Calculated formation energy and minimum direct gap of crystals that contain cadmium

For this report I calculated the formation energy and minimum direct gap of 13 crystals that contain cadmium, using LDA in VASP 6.6.1, and the results are gathered in the table below. The mean atomic mass is fixed by the formula, so it is not one of the calculated results.

```json
[
  {"crystal": "Zn5CdO6", "structure": "Cm", "formation energy (eV/atom)": -1.608, "minimum direct gap (eV)": 0.331, "mean atomic mass (u)": 45},
  {"crystal": "In2CdSiO6", "structure": "I4/m", "formation energy (eV/atom)": -1.851, "minimum direct gap (eV)": 0.778, "mean atomic mass (u)": 47},
  {"crystal": "Be2Cd2SeS3", "structure": "Pmm2", "formation energy (eV/atom)": -0.782, "minimum direct gap (eV)": 1.403, "mean atomic mass (u)": 52},
  {"crystal": "MgCdW2O8", "structure": "P2", "formation energy (eV/atom)": -2.483, "minimum direct gap (eV)": 3.104, "mean atomic mass (u)": 53},
  {"crystal": "MgCdSn2O4", "structure": "Pm", "formation energy (eV/atom)": -1.731, "minimum direct gap (eV)": 1.136, "mean atomic mass (u)": 55},
  {"crystal": "ZnCd6S7", "structure": "I-4m2", "formation energy (eV/atom)": -0.698, "minimum direct gap (eV)": 1.037, "mean atomic mass (u)": 69},
  {"crystal": "Cd8SeS7", "structure": "P3m1", "formation energy (eV/atom)": -0.653, "minimum direct gap (eV)": 0.644, "mean atomic mass (u)": 75},
  {"crystal": "MgCd3Te2Se2", "structure": "P3m1", "formation energy (eV/atom)": -0.550, "minimum direct gap (eV)": 0.431, "mean atomic mass (u)": 97},
  {"crystal": "Mg3Cd5Te6Se2", "structure": "R3m", "formation energy (eV/atom)": -0.588, "minimum direct gap (eV)": 0.543, "mean atomic mass (u)": 97},
  {"crystal": "Na2Cd3Te4", "structure": "P-43m", "formation energy (eV/atom)": -0.490, "minimum direct gap (eV)": 0.896, "mean atomic mass (u)": 99},
  {"crystal": "ZnCd3Te4", "structure": "Cm", "formation energy (eV/atom)": -0.359, "minimum direct gap (eV)": 0.689, "mean atomic mass (u)": 114},
  {"crystal": "ZnCdHgTe3", "structure": "Imm2", "formation energy (eV/atom)": -0.281, "minimum direct gap (eV)": 0.223, "mean atomic mass (u)": 127},
  {"crystal": "CdPbTe2", "structure": "P3m1", "formation energy (eV/atom)": -0.190, "minimum direct gap (eV)": 1.278, "mean atomic mass (u)": 144}
]
```

On the whole, crystals with a higher formation energy also have a higher mean atomic mass, although the pattern is not perfect. Zn5CdO6 and MgCdW2O8 are a case where the tendency fails, since Zn5CdO6 has the higher formation energy (-1.608 eV/atom compared with -2.483 eV/atom) but a mean atomic mass that is lower (45 u compared with 53 u). A further exception is found with Be2Cd2SeS3 and MgCdSn2O4. Here Be2Cd2SeS3 has the higher formation energy (-0.782 eV/atom against -1.731 eV/atom), yet its mean atomic mass is lower than that of MgCdSn2O4 (52 u against 55 u). The 4 crystals that contain oxygen have a mean formation energy of -1.918 eV/atom, whereas the others have a mean of -0.510 eV/atom.